Results for crystals that contain aluminium: Young's modulus, minimum direct gap and density

The table below lists the Young's modulus, minimum direct gap and density of 7 crystals that contain aluminium, calculated with r2SCAN in VASP 6.6.1.

```
crystal   structure  Young's modulus (GPa)  minimum direct gap (eV)  density (g/cm³)
Al3GaFe2         C2                  240.5                     0.71            5.796
AlSb           Pa-3                   90.8                     0.32            4.563
GaAl3N4       P-43m                  310.4                     4.01            4.027
Al4Sb3P        Pmm2                   91.0                     0.97            3.877
Al2BAsP2      I-4m2                  152.7                     1.13            3.087
Al4CSN2       I-42m                  248.9                     1.41            2.970
AlBP2           R3m                  190.3                     1.83            2.588
```

Crystals with a larger minimum direct gap tend to have a higher Young's modulus as well. Al2BAsP2 and Al3GaFe2 go against this tendency. The minimum direct gap is 1.13 eV for Al2BAsP2 and 0.71 eV for Al3GaFe2, so it is larger for Al2BAsP2, but the Young's modulus of Al2BAsP2 is lower: 152.7 GPa compared with 240.5 GPa. The Young's modulus ranges from 90.8 GPa for AlSb to 310.4 GPa for GaAl3N4.